The following table holds the maximum zone-centre phonon frequency without LO shift, elastic constant C13 and mean nearest-neighbour distance of 12 crystals of space group R3m. The values come from calculations in SevenNet 0.13.0 with SevenNet-0+D3(BJ). Unlike the other columns, the mean atomic mass comes directly from the formula.

| crystal | mean atomic mass (u) | max. phonon at Γ, no LO shift (cm⁻¹) | C13 (GPa) | mean nearest-neighbour distance (Å) |
|---|---|---|---|---|
| AlGa4N5 | 37.59 | 739.2 | 101.35 | 1.9337 |
| Al2AsP | 39.96 | 406.7 | 59.12 | 2.3792 |
| AlInO3 | 37.96 | 661.7 | 55.91 | 1.9480 |
| Mg2Zn3Cd2S7 | 49.57 | 348.0 | 44.14 | 2.3816 |
| Al4GaSb2P3 | 51.41 | 442.7 | 43.95 | 2.4225 |
| Mg2Zn3Cd2Se7 | 73.03 | 298.2 | 38.77 | 2.5048 |
| Sc2Sb2Te5Se | 105.04 | 219.1 | 32.73 | 2.8959 |
| Mg2Zn5Te6S | 83.80 | 291.2 | 32.11 | 2.6048 |
| Mg2Zn3Cd2Te7 | 97.34 | 276.1 | 31.95 | 2.6998 |
| SiPbAs2 | 96.28 | 387.9 | 26.74 | 2.4529 |
| Bi3SbS6 | 94.11 | 262.2 | 24.98 | 2.7557 |
| Mg2PBr | 39.87 | 424.0 | 16.05 | 2.4630 |

AlGa4N5 shows the highest elastic constant C13 in the table, 101.35 GPa. The lowest elastic constant C13, 16.05 GPa, belongs to Mg2PBr. The elastic constant C13 and the mean nearest-neighbour distance tend to move in opposite directions: where the elastic constant C13 is higher, the mean nearest-neighbour distance is mostly smaller. The tendency does not hold for Sc2Sb2Te5Se compared with Mg2PBr. Although the elastic constant C13 of Sc2Sb2Te5Se is higher, at 32.73 GPa against 16.05 GPa, its mean nearest-neighbour distance of 2.8959 Å is larger than the 2.4630 Å of Mg2PBr. The mean elastic constant C13 is 65.08 GPa among the 4 crystals that contain aluminium and 30.93 GPa among the others. Replacing one element by the next one down its group gives the series Mg2Zn3Cd2S7 44.14 GPa, Mg2Zn3Cd2Se7 38.77 GPa, Mg2Zn3Cd2Te7 31.95 GPa. The elastic constant C13 decreases at each step.